**Table of minimum optical phonon frequency, density and maximum zone-centre phonon frequency without LO shift for crystals of two elements**

For 9 crystals of two elements I calculated the minimum optical phonon frequency, density and maximum zone-centre phonon frequency without LO shift with vdW-DF3-opt1, using Quantum ESPRESSO, and collected the results below.

```
crystal   structure  min. optical phonon at Γ (cm⁻¹)  density (g/cm³)  max. phonon at Γ, no LO shift (cm⁻¹)
MgC2           C2/m                              154              2.2                                1908.2
CaC2           C2/m                               94              2.3                                1894.6
SrC2           C2/m                               62              3.3                                1885.7
BaC2           C2/m                               40              3.9                                1864.2
SiO2           Pa-3                              324              4.5                                 804.1
Ti3Sn    Cu3Au type                              161              6.2                                 243.2
WO3          P4/nmm                             -159              6.9                                1037.2
InN        wurtzite                               84              6.9                                 561.1
HfSe2     CdI2 type                               94              7.6                                 216.1
```

The highest density belongs to HfSe2 (7.6 g/cm³), the lowest to MgC2 (2.2 g/cm³). There is a rough inverse trend. A higher maximum zone-centre phonon frequency without LO shift usually comes with a lower density. WO3 and Ti3Sn go against this. WO3 has the higher maximum zone-centre phonon frequency without LO shift of the two (1037.2 cm⁻¹ against 243.2 cm⁻¹), yet its density is higher: 6.9 g/cm³ against 6.2 g/cm³. Mean density: 2.9 g/cm³ for the 4 crystals that contain carbon, 6.4 g/cm³ for all others. Going down the group in MgC2 2.2 g/cm³, CaC2 2.3 g/cm³, SrC2 3.3 g/cm³, BaC2 3.9 g/cm³, the density rises at each step.

In the phonon table, a negative frequency is how an imaginary one is written. Where one shows up, the structure is unstable in this form.